Computed surface energy, work function and mean nearest-neighbour distance of selected films that contain sulfur

Below are the surface energy, work function and mean nearest-neighbour distance of 6 films that contain sulfur. All values were calculated with PBEsol in Quantum ESPRESSO 7.5.

| crystal | crystal structure | film | surface energy (J/m²) | work function (eV) | mean nearest-neighbour distance (Å) |
|---|---|---|---|---|---|
| VBS4(100) | I-4 | 12.6 Å | 0.23 | 5.27 | 1.944 |
| IrS2(001) | Pa-3 | 11.3 Å | 0.72 | 5.11 | 2.304 |
| NiCuSe2S2(110) | P2/m | 8.7 Å | 0.30 | 4.97 | 2.266 |
| Sn2SeS(11-20) | R-3m | 6.2 Å | 0.55 | 4.17 | 2.791 |
| TaInS2(11-20) | P-6m2 | 9.8 Å | 1.23 | 4.15 | 2.511 |
| Nb2CS(11-20) | P6_3/mmc | 4.9 Å | 2.10 | 3.95 | 2.221 |

The largest work function belongs to VBS4(100), at 5.27 eV, while Nb2CS(11-20) has the smallest, at 3.95 eV. Crystals with a larger work function mostly have a lower surface energy. IrS2(001) and NiCuSe2S2(110) break the pattern. The work function is 5.11 eV for IrS2(001) and 4.97 eV for NiCuSe2S2(110), yet the surface energy of IrS2(001), 0.72 J/m², is higher than the 0.30 J/m² of NiCuSe2S2(110).